Computed maximum zone-centre phonon frequency without LO shift and Young's modulus for crystals that contain magnesium

Using MACE, I obtained the maximum zone-centre phonon frequency without LO shift and Young's modulus of 11 crystals that contain magnesium at the MACE-MPA-0+D3(BJ) level. These calculated values are listed in the table.

| crystal | max. phonon at Γ, no LO shift (cm⁻¹) | Young's modulus (GPa) |
|---|---|---|
| Mg2Hg4Te3Se3 (P3m1) | 282 | 32.56 |
| LaMg2TaO6 (R-3) | 754 | 197.56 |
| LaMg2TaO6 (C2/m) | 779 | 122.01 |
| MgCdCl4 (C2/m) | 286 | 36.41 |
| MgTiO3 (C2/m) | 847 | 183.46 |
| Mg2Pb3SeS4 (R3m) | 317 | 75.14 |
| Mg4SiSnO8 (F-43m) | 775 | 217.33 |
| CaMgPI (R3m) | 290 | 57.03 |
| Mg2SO4 (P2/c) | 1091 | 63.48 |
| MgZn2CdS4 (Pm) | 346 | 62.08 |
| LiMg2AlSe4 (I-42m) | 361 | 49.07 |

In this set, the maximum zone-centre phonon frequency without LO shift is highest for Mg2SO4 and lowest for Mg2Hg4Te3Se3, at 1091 cm⁻¹ and 282 cm⁻¹ respectively. On the whole, the maximum zone-centre phonon frequency without LO shift rises with the Young's modulus: where the Young's modulus is higher, the maximum zone-centre phonon frequency without LO shift is mostly higher too. This does not hold for LaMg2TaO6 (R-3) and Mg2SO4. Although LaMg2TaO6 (R-3) has the higher Young's modulus (197.56 GPa against 63.48 GPa), its maximum zone-centre phonon frequency without LO shift (754 cm⁻¹) is lower than that of Mg2SO4 (1091 cm⁻¹). The mean maximum zone-centre phonon frequency without LO shift is 849 cm⁻¹ among the 5 crystals that contain oxygen and 314 cm⁻¹ among those that do not.